Calculated substitution energy and distance to the site's neighbours of phosphorus-doped crystals

The table below holds the substitution energy and distance to the site's neighbours for 13 phosphorus-doped crystals. All values are computed with PET-OMat-S in UPET.

```
crystal     crystal structure                                                             defect  substitution energy (eV)  mean distance to neighbours (Å)
LaAsO4                 I4_1/a                                          P-doped, cell of 60 atoms                     -3.59                            1.569
Si4Ge2SnC3                R3m                                          P-doped, cell of 30 atoms                     -0.97                            2.268
Al2SbAs                 P-4m2                                          P-doped, cell of 32 atoms                     -0.95                            2.420
In4AsN3                 P-43m                                          P-doped, cell of 32 atoms                     -0.69                            2.565
Si3Sn                    P3m1                                          P-doped, cell of 36 atoms                     -0.40                            2.358
HfSiC2                     Cm                                          P-doped, cell of 32 atoms                     -0.12                            2.392
PtTe                     R-3m  P-doped, +1% biaxial strain in the (0001) plane, cell of 28 atoms                      0.16                            2.282
ZrHfC2                   R-3m                                          P-doped, cell of 28 atoms                      0.16                            2.487
Si3Ge5                    R3m                                          P-doped, cell of 32 atoms                      0.21                            2.453
GeBi2Te4                    –                                   P-doped, sheet, cell of 28 atoms                      0.79                            2.734
GeSeS                       –                                   P-doped, sheet, cell of 36 atoms                      1.26                            2.432
Na2Te                    Pnma                                          P-doped, cell of 24 atoms                      2.53                            3.061
ZrBrN                       –                                   P-doped, sheet, cell of 24 atoms                      3.01                            2.522
```

On the whole, a larger distance to the site's neighbours goes with a higher substitution energy in this table. Compare P-doped In4AsN3 with P-doped GeSeS. With 2.565 Å against 2.432 Å, P-doped In4AsN3 has a larger distance to the site's neighbours, yet its substitution energy of -0.69 eV is lower than the 1.26 eV of P-doped GeSeS. The defects are neutral, and their energies are for atoms exchanged with the pure elements.